Using VASP at the PBEsol level, the change in volume per atom, maximum atomic spin moment and maximum gap near the Fermi level were computed for 16 point defects in crystals that contain barium, and the table below reports them.

| crystal | crystal structure | defect | change in volume (%) | max. spin moment of an atom (μB) | max. gap near the Fermi level (eV) |
|---|---|---|---|---|---|
| Ba6Ni5O15 | R32 | Co-doped, cell of 26 atoms | -0.11 | 1.6 | 0.3 |
| BaSrNiWO6 | F-43m | La-doped, cell of 40 atoms | -0.17 | 1.4 | 0.8 |
| BaNiO3 | P6_3mc | Au-doped, cell of 30 atoms | 3.58 | 0.3 | 0.9 |
| Ba2PCl | R-3m | Se-doped, cell of 28 atoms | 0.24 | 0.1 | 1.0 |
| BaS | rock salt | As-doped, cell of 32 atoms | 0.81 | 0.3 | 1.2 |
| BaSrTi2O6 | P4mm | 4.17% N | 0.29 | 0.4 | 1.4 |
| BaTiB2O6 | R-3 | V-doped, cell of 40 atoms | -0.57 | 0.9 | 1.6 |
| Ba3HfTi2O9 | Amm2 | 5.56% N | 0.45 | 0.5 | 1.6 |
| Ba2HfO4 | I4/mmm | V-doped, cell of 35 atoms | -2.01 | 0.9 | 1.7 |
| BaSi6N8 | Imm2 | 6.25% C | 0.92 | 0.3 | 1.9 |
| BaSnO3 | cubic perovskite | 25% V | -3.54 | 0.9 | 2.1 |
| BaNa2S2 | P-3m1 | As-doped, cell of 30 atoms | 1.53 | 0.3 | 2.1 |
| BaTiO3 | R3m | In-doped, cell of 35 atoms | 2.13 | 0.1 | 2.4 |
| BaCl2 | Pnma | 12.5% Te | 8.60 | 0.4 | 2.8 |
| Ba3Hf2SnO9 | P-3m1 | N-doped, cell of 30 atoms | 0.66 | 0.5 | 3.0 |
| BaSnF6 | R-3 | Bi-doped, cell of 32 atoms | 4.83 | 0.2 | 3.2 |

The largest change in volume per atom in this set belongs to BaCl2 with 12.5% Te (8.60 %), and the smallest change in volume per atom belongs to BaSnO3 with 25% V (-3.54 %). For most pairs of crystals in the table, the one whose change in volume per atom is larger has the smaller maximum atomic spin moment. The tendency does not hold for BaCl2 with 12.5% Te and Se-doped Ba2PCl. Here the crystal with the larger change in volume per atom is BaCl2 with 12.5% Te (8.60 % against 0.24 %), but the maximum atomic spin moment of BaCl2 with 12.5% Te (0.4 μB) is larger than that of Se-doped Ba2PCl (0.1 μB). If the crystals that contain oxygen are taken separately, their 10 values of change in volume per atom average 0.07 %, whereas the others average 2.82 %.